### Poisson's ratio and density in crystals that contain antimony, calculated values

The table lists 13 crystals that contain antimony. For each crystal it gives the Poisson's ratio and density. All values were calculated with PBE in VASP 6.6.1.

```
crystal      structure  Poisson's ratio  density (g/cm³)
Ga2InSbAs2        P3m1           0.2570              5.2
Ga4Sb3As         P-43m           0.2354              5.3
GaAlSb2         Pmn2_1           0.2453              4.7
Na6SbPS8           P-4           0.2939              2.5
Al4SbAs2P           Pm           0.2553              3.5
GaInSb2           P3m1           0.2668              5.3
B6Sb3AsP2         P31m           0.1566              5.1
Sr6BiSbN2        Fm-3m           0.1730              5.1
Ga3SbAs2          P3m1           0.2409              5.1
Ta3Sb            Pm-3n           0.3071             14.8
Ga4SbP3          P-43m           0.2295              4.5
Al3InSbAsP2       Pmm2           0.2636              3.8
Ga4SbP3           Amm2           0.2321              4.5
```

The Poisson's ratio ranges from 0.1566 to 0.3071. The low end is B6Sb3AsP2. The high end is Ta3Sb. The Poisson's ratio does not follow the density in any clear way here. Ga2InSbAs2 has a density of 5.2 g/cm³, and B6Sb3AsP2 one of 5.1 g/cm³. These are nearly equal. The Poisson's ratio is 0.2570 for Ga2InSbAs2 but 0.1566 for B6Sb3AsP2.